Please find below the volume per atom and density of 6 crystals with the fluorite structure that contain germanium, which I calculated with r2SCAN in VASP 6.6.1. I should add that the mean atomic mass comes from the formula, not from the calculations.

```
crystal  volume per atom (Å³)  density (g/cm³)  mean atomic mass (u)
CoGe2                   14.61            7.736                    68
GeSn2                   27.59            6.220                   103
GeO2                     8.93            6.485                    35
PtGe2                   18.13           10.390                   113
NiGe2                   15.28            7.390                    68
GePb2                   30.50            8.839                   162
```

The largest volume per atom belongs to GePb2 (30.50 Å³), and the smallest volume per atom to GeO2 (8.93 Å³). Crystals with a larger volume per atom tend, on the whole, to have a higher mean atomic mass as well. For GeSn2 and PtGe2 the tendency is reversed. The volume per atom is 27.59 Å³ for GeSn2 and 18.13 Å³ for PtGe2, while the mean atomic mass is 103 u and 113 u, so that the mean atomic mass of GeSn2 is lower despite its larger volume per atom.